Effective hole mass, transverse speed of sound and maximum zone-centre phonon frequency without LO shift in a set of crystals that contain indium

For 8 crystals that contain indium, the effective hole mass, transverse speed of sound and maximum zone-centre phonon frequency without LO shift given below were calculated with PBE using VASP 6.6.1. The mean atomic mass was obtained from the chemical formula rather than from the calculations.

```
crystal      structure  mean atomic mass (u)  hole mass (mₑ)  transverse speed of sound (km/s)  max. phonon at Γ, no LO shift (cm⁻¹)
InS               Pnnm                  73.4             0.7                             1.779                                 318.7
Ga2In3AsP4         R3m                  68.3             0.1                             2.774                                 345.2
Al2In4As3P3       P3m1                  69.2             0.1                             2.664                                 413.7
YIn4N5            I4/m                  61.8             0.6                             3.455                                 515.4
YInN2           P4/nmm                  57.9             0.7                             3.780                                 579.0
Sc3In2N5          Immm                  43.5             0.5                             4.345                                 585.2
ScGa2InO6        P-3m1                  39.5             2.2                             3.700                                 641.4
AlInCu2O4         P2/m                  41.6             1.2                             3.061                                 676.7
```

Among these crystals, InS has the lowest transverse speed of sound, 1.779 km/s, while that of Sc3In2N5 is highest, 4.345 km/s. Comparing any two crystals, the one with the higher transverse speed of sound usually has the lower mean atomic mass. YInN2 and AlInCu2O4 go against this tendency: YInN2 has the higher transverse speed of sound (3.780 km/s against 3.061 km/s), yet its mean atomic mass, 57.9 u, is higher than that of AlInCu2O4, 41.6 u. Averaged over the 3 crystals that contain nitrogen, the transverse speed of sound is 3.860 km/s. For the remaining crystals the mean is 2.796 km/s.